For 12 films with (010) faces, I calculated the electron affinity, band gap and ionisation energy with PBE0@PBE in GPAW, and the results are in the table below. All structures had been relaxed beforehand with LDA.

```
crystal,crystal structure,film,electron affinity (eV),band gap (eV),ionisation energy (eV)
Al3GaSbAs3(010),Cm,8.1 Å,3.62,2.2,5.821
Al3Sb2As(010),Imm2,12.7 Å,3.77,1.8,5.578
GeSe2(010),Fdd2,21.3 Å,3.66,3.1,6.739
YTaO4(010),P2/c,10.7 Å,2.30,6.9,9.220
Li2TaNbN4(010),C2/m,7.6 Å,2.87,2.4,5.309
SrLiSb(010),Pnma,7.1 Å,1.63,2.4,4.045
Si2GeN4(010),P2_1/m,4.4 Å,4.42,2.7,7.109
ZnCd2Te2Se(010),Imm2,6.5 Å,3.27,2.7,5.943
ZnCd2Te2S(010),Imm2,8.6 Å,3.40,2.5,5.932
MgZn2S3(010),Cc,17.2 Å,2.58,4.6,7.232
MgZn2SeS2(010),–,"12 Å, Se at the surface",2.65,4.1,6.710
Ta2O5(010),Cmmm,6.5 Å,2.69,4.5,7.188
```

In terms of ionisation energy, the range runs from 4.045 eV for SrLiSb(010) up to 9.220 eV for YTaO4(010). On the whole, the band gap rises with the ionisation energy in this table. Al3Sb2As(010) doesn't follow this. Its ionisation energy is higher than that of SrLiSb(010) (5.578 eV against 4.045 eV), yet its band gap, 1.8 eV, is smaller than the 2.4 eV of SrLiSb(010).